Using PBE in VASP 6.6.1, the elastic constant C11, shear modulus and mean nearest-neighbour distance were calculated for 7 crystals of three elements, and the results are tabulated below.

```
crystal           structure  C11 (GPa)  shear modulus (GPa)  mean nearest-neighbour distance (Å)
Na3LiI4               P-43m       13.3                    2                                2.923
Li2AgSn             Heusler       47.7                   18                                2.827
MgZn3Se4              Pm-3m      111.5                   34                                2.704
CdPbAs2               P-4m2       66.6                   17                                2.700
Al5Ni2Cu3            P4/mmm      170.0                   56                                2.536
KPdF3      cubic perovskite      116.7                   20                                2.328
Ti3AuC                Pm-3m      362.7                  111                                2.264
```

Where the elastic constant C11 is higher, the mean nearest-neighbour distance is mostly smaller. For MgZn3Se4 and CdPbAs2 the order is different: MgZn3Se4 has the higher elastic constant C11 (111.5 GPa versus 66.6 GPa), while its mean nearest-neighbour distance (2.704 Å) is larger than that of CdPbAs2 (2.700 Å).